This table gathers calculated values of band gaps for 9 crystals of three elements. The calculations used ωB97X and were run in VASP 6.6.1. The geometries used here come from earlier relaxations with HSE06. We list the mean atomic mass for reference. It follows from the formula.

<table>
<tr><th>crystal</th><th>structure</th><th>band gap (eV)</th><th>mean atomic mass (u)</th></tr>
<tr><td>MgSc2O4</td><td>R3m</td><td>9.752</td><td>25.5</td></tr>
<tr><td>Mg4SeO3</td><td>Pm-3m</td><td>9.672</td><td>28.0</td></tr>
<tr><td>Sc2ZnO4</td><td>R3m</td><td>9.658</td><td>31.3</td></tr>
<tr><td>Sc2CdO4</td><td>R3m</td><td>8.770</td><td>38.0</td></tr>
<tr><td>Mg4Se3O</td><td>Pm-3m</td><td>7.098</td><td>43.8</td></tr>
<tr><td>Na3PSe4</td><td>I-43m</td><td>6.970</td><td>52.0</td></tr>
<tr><td>Na3SbSe4</td><td>I-43m</td><td>6.713</td><td>63.3</td></tr>
<tr><td>Na3AsSe4</td><td>I-43m</td><td>6.305</td><td>57.5</td></tr>
<tr><td>CdHgS2</td><td>R3m</td><td>5.432</td><td>94.3</td></tr>
</table>

The band gap is largest for MgSc2O4 (9.752 eV) and smallest for CdHgS2 (5.432 eV). The band gap and the mean atomic mass broadly move in opposite directions: where the band gap is larger, the mean atomic mass is mostly lower.

Na3SbSe4 and Na3AsSe4 go against this trend: Na3SbSe4 has the larger band gap of the two (6.713 eV against 6.305 eV), yet its mean atomic mass is higher (63.3 u against 57.5 u). The series Na3PSe4 6.970 eV, Na3AsSe4 6.305 eV, Na3SbSe4 6.713 eV gives a band gap without a consistent direction.